For 19 crystals of space group I-4 that contain sulfur, the elastic constant C44, elastic constant C33 and volume per atom given below were calculated with PET-MAD-S 1.6 using UPET.

```
crystal	C44 (GPa)	C33 (GPa)	volume per atom (Å³)
AlGaAg2S4	26.6	72.0	21.40
MgHg4S5	20.9	63.8	25.44
Li2AlInS4	31.9	64.0	21.32
CuAgHgGeS4	28.0	73.3	21.46
MgCu4S5	23.7	98.2	18.19
Cu2HgSiS4	34.3	96.1	19.32
Al2HgS4	34.4	63.1	22.78
BeAg2SnS4	23.9	70.7	21.26
Ag2HgGeS4	19.3	62.1	23.26
Li2ZnSiS4	34.3	65.5	19.35
BeAg2GeS4	25.5	75.2	19.81
ZnAg2SiS4	15.2	69.6	20.80
LiAl2AgS4	30.7	71.7	20.61
GaCu2BS4	62.5	133.3	16.26
MgAg2GeS4	19.6	64.2	22.40
Al2CuAgS4	33.1	93.4	19.76
MgCd4S5	24.9	72.0	24.77
GaAg2BS4	14.4	87.7	18.83
ZnCu2SiS4	46.0	106.7	17.94
```

Crystals with a higher elastic constant C33 mostly have a smaller volume per atom. CuAgHgGeS4 and Li2ZnSiS4 go against this tendency: CuAgHgGeS4 has the higher elastic constant C33 (73.3 GPa against 65.5 GPa), yet its volume per atom, 21.46 Å³, is larger than that of Li2ZnSiS4, 19.35 Å³.